# Results for molybdenum-doped crystals: change in volume per atom and distance to the site's neighbours

For each of 15 molybdenum-doped crystals, the table gives change in volume per atom and distance to the site's neighbours. Values are results of PET-OMat-S calculations carried out with UPET 0.3.1.

```
crystal	crystal structure	defect	change in volume (%)	mean distance to neighbours (Å)
MgTaNbO6	P-42_1m	Mo-doped, cell of 36 atoms	-0.6	1.99
ScTi3Fe8	R3m	Mo-doped, cell of 36 atoms	1.3	2.48
V7Co	Im-3m	Mo-doped, cell of 32 atoms	0.6	2.58
InAs	zinc blende	Mo-doped, cell of 32 atoms	-0.9	2.50
V	bcc	Mo-doped, cell of 32 atoms	0.5	2.60
Fe3Re	P6_3/mmc	Mo-doped, cell of 24 atoms	0.1	2.55
Ba6Bi3O2	I4/mmm	Mo-doped, cell of 33 atoms	1.0	3.84
Sn	diamond	Mo-doped, cell of 32 atoms	-1.1	2.71
Ta2NbC3	P-3m1	Mo-doped, cell of 24 atoms	-0.6	2.24
NbAlNi2	Heusler	Mo-doped, cell of 32 atoms	-0.5	2.55
GaCuSe2	I-42d	Mo-doped, cell of 32 atoms	2.1	2.47
GaIn3O6	R3	Mo-doped, cell of 40 atoms	-0.3	2.18
Hf4CN3	Cmmm	Mo-doped, cell of 32 atoms	-0.8	2.29
ZrTi4N5	I4/m	Mo-doped, cell of 40 atoms	0.2	2.20
TiNbH4	R-3m	Mo-doped, cell of 24 atoms	-0.3	1.91
```

Within this set, the change in volume per atom does not follow the distance to the site's neighbours in any evident way. With almost equal distances to the site's neighbours, 2.50 Å for Mo-doped InAs and 2.47 Å for Mo-doped GaCuSe2, the two crystals differ clearly in change in volume per atom, at -0.9 % and 2.1 %.

The mean distance to the site's neighbours is 2.17 Å over the 4 crystals that contain niobium and 2.58 Å over all other entries. At the upper end of the distance to the site's neighbours range is Mo-doped Ba6Bi3O2 with 3.84 Å. At the lower end is Mo-doped TiNbH4 with 1.91 Å.